Point defects in crystals that contain gallium: distance to the site's neighbours and substitution energy

Set out below are the distance to the site's neighbours and substitution energy of 8 point defects in crystals that contain gallium. Every value was calculated with MACE 0.3.16, using MACE-MPA-0.

| crystal | crystal structure | defect | mean distance to neighbours (Å) | substitution energy (eV) |
|---|---|---|---|---|
| GaBO3 | R-3c | Ge-doped, cell of 40 atoms | 1.958 | 1.246 |
| AlGa2As3 | Imm2 | Si-doped, cell of 30 atoms | 2.417 | 0.776 |
| GaN | wurtzite | Re-doped, cell of 36 atoms | 2.031 | 5.221 |
| Ga2AsN | R3m | C-doped, cell of 28 atoms | 2.062 | 1.552 |
| AlGa4N5 | R3m | Cd-doped, cell of 40 atoms | 2.165 | 3.095 |
| AlGaFeCo | P4mm | Zn-doped, cell of 32 atoms | 2.503 | 0.527 |
| AlGa4InP6 | P3m1 | Fe-doped, cell of 36 atoms | 2.309 | 1.437 |
| GaB2As3 | P3m1 | Si-doped, cell of 24 atoms | 2.328 | -0.161 |

Of the crystals in the table, Zn-doped AlGaFeCo has the largest distance to the site's neighbours, at 2.503 Å, and Ge-doped GaBO3 the smallest, at 1.958 Å. In most cases, the crystal with the higher substitution energy of a given pair is the one with the smaller distance to the site's neighbours. The tendency does not hold for Cd-doped AlGa4N5 and Ge-doped GaBO3. Although the substitution energy of Cd-doped AlGa4N5 is higher (3.095 eV as against 1.246 eV), its distance to the site's neighbours of 2.165 Å is larger than the 1.958 Å of Ge-doped GaBO3. If one separates the 4 crystals that contain aluminium from the others, the mean distance to the site's neighbours is 2.349 Å in the first group and 2.095 Å in the second. All defects considered are neutral. Their energies are taken with respect to exchange of atoms with the pure elements.